Each of the 7 films that contain barium in the table was calculated with revTPSS in VASP, and the columns give the electron affinity and minimum direct gap that came out. The crystal structures were relaxed beforehand with PBEsol, a different method from the one used for these values.

| crystal | crystal structure | film | electron affinity (eV) | minimum direct gap (eV) |
|---|---|---|---|---|
| Ba2HfO4(001) | I4/mmm | 6.7 Å | 0.8 | 2.94 |
| BaHCl(100) | P4/nmm | 10.9 Å | 1.0 | 3.72 |
| Ba2ZnO3(001) | C2/c | 12.4 Å | 1.5 | 2.64 |
| BaTe(110) | – | 10 Å, Ba at the surface | 2.4 | 1.83 |
| BaSrTe2(110) | – | 10 Å, Sr at the surface | 2.7 | 1.96 |
| BaPbTe2(110) | – | 10 Å, Pb at the surface | 4.4 | 0.98 |
| BaCdTe2(110) | – | 10 Å, Cd at the surface | 5.2 | 0.48 |

Among these crystals, BaCdTe2(110) has the smallest minimum direct gap, 0.48 eV, while BaHCl(100) has the largest minimum direct gap, 3.72 eV. There is a tendency in the table: a larger electron affinity mostly comes with a smaller minimum direct gap. Compare BaHCl(100) with Ba2HfO4(001). Although BaHCl(100) has a larger electron affinity (1.0 eV versus 0.8 eV), its minimum direct gap is larger (3.72 eV versus 2.94 eV).